## Calculated surface energy and work function of films that contain lead

In this experiment the surface energy and work function of 11 films that contain lead were computed with PBEsol, and VASP was used for all runs. The table collects the results.

```
crystal	crystal structure	film	surface energy (J/m²)	work function (eV)
NaPb(110)	P4/mmm	9.5 Å	0.361	3.392
Lu2Pd2Pb(100)	P4/mbm	7.7 Å	1.327	3.618
AuRhPb4(100)	I422	7.0 Å	0.508	3.623
GePb2C(11-20)	R3m	6.6 Å	0.912	4.110
AgSnPb(110)	Fmmm	4.9 Å	0.556	4.129
MgAu2Sn2Pb(11-20)	R3m	9.2 Å	0.707	4.145
Pb2TeSe(11-20)	R-3m	6.8 Å	0.548	4.391
SnPbTe2(11-20)	R-3m	6.8 Å	0.493	4.393
PbSe(110)	rock salt	6.5 Å	0.597	4.425
InPb4Te5(100)	I4/mmm	6.8 Å	0.450	4.636
PbO2(110)	rutile	3.5 Å	1.030	6.399
```

In these data the surface energy does not follow the work function in any evident way. The largest work function in this set belongs to PbO2(110) (6.399 eV) and the smallest to NaPb(110) (3.392 eV).